## Crystals of space group C2/m: effective electron mass and Poisson's ratio

This table holds effective electron mass and Poisson's ratio for 9 crystals of space group C2/m, each obtained from PBEsol calculations run in the unnamed code.

```
crystal,electron mass (mₑ),Poisson's ratio
Nb2Mn2O7,1.469,0.428
Lu2Pb2O7,0.301,0.387
Sc2Sn2O7,0.473,0.349
Ba2Sn3O8,0.366,0.344
La2AlGaO6,0.694,0.303
La2SeNF,0.853,0.293
YAlN2,0.382,0.225
Si3GeO8,0.442,0.224
Sc4AlInN6,0.397,0.224
```

Knowing the Poisson's ratio of an entry says little about its effective electron mass in this table.